In the table, 15 point defects in crystals that contain oxygen are listed together with their distance to the site's neighbours and change in volume per atom, obtained from HSE12 calculations performed in the unnamed plane-wave code.

| crystal | crystal structure | defect | mean distance to neighbours (Å) | change in volume (%) |
|---|---|---|---|---|
| La3GaO | Pm-3m | S-doped, cell of 35 atoms | 2.68 | 3.723 |
| GaCuO2 | Pna2_1 | Al-doped, cell of 32 atoms | 1.76 | -0.705 |
| Ba6NO3F2 | C2/m | La-doped, cell of 36 atoms | 2.57 | -1.331 |
| Zr3TiO8 | P-43m | Bi-doped, cell of 48 atoms | 2.08 | 1.890 |
| Nb4O5 | P4_2/nmc | Se-doped, cell of 36 atoms | 2.43 | 3.509 |
| Ca2Ta2O7 | Fd-3m | S-doped, cell of 44 atoms | 2.34 | 2.674 |
| ZnO | rock salt | Se-doped, cell of 54 atoms | 2.36 | 3.443 |
| V2O5 | C2/c | 10% N | 1.84 | 1.483 |
| Ga2O3 | C2/m | Fe-doped, cell of 40 atoms | 2.03 | 0.440 |
| Ca3SnO | Pm-3m | Si-doped, cell of 40 atoms | 3.36 | -0.955 |
| MgCu2O3 | Pmmn | C-doped, cell of 48 atoms | 1.98 | 0.395 |
| BaGeB2O6 | R-3 | 25% Al | 1.76 | 4.149 |
| LaCuO2 | R-3m | 12.5% Cd | 2.13 | 1.602 |
| BaMoO3 | cubic perovskite | 12.5% K | 2.82 | -1.050 |
| Zn2BiSbO6 | R-3 | Se-doped, cell of 30 atoms | 2.61 | 8.687 |

For the crystals listed here, the distance to the site's neighbours and the change in volume per atom appear to be unrelated.